### Table of density, volume per atom and band gap for crystals of space group Imm2

Below are calculated density, volume per atom and band gap for 8 crystals of space group Imm2. Method: PBE, program: VASP. Mean atomic mass is listed for reference. It follows from the formula.

```
crystal   density (g/cm³)  mean atomic mass (u)  volume per atom (Å³)  band gap (eV)
AlIn2As3              4.9                 80.23                 27.41            0.1
NbP                   6.4                 61.94                 16.00            0.0
Pb3TeSe2              7.7                151.19                 32.41            0.6
BeCd2S3               4.2                 55.00                 21.61            1.7
Be2Se3                4.4                 50.99                 19.35            0.0
TiTe2                 6.2                101.02                 27.21            0.0
In3PN2                5.9                 67.24                 19.02            0.0
SrCl2                 3.0                 52.84                 29.09            5.2
```

There is a rough trend. A larger band gap usually comes with a larger volume per atom. BeCd2S3 and AlIn2As3 go against this. BeCd2S3 has the larger band gap of the two (1.7 eV against 0.1 eV), yet its volume per atom is smaller: 21.61 Å³ against 27.41 Å³. Keep in mind that PBE usually gives band gaps below the measured ones. Volumes from PBE tend to be a little larger than measured ones, which makes the densities a little too low.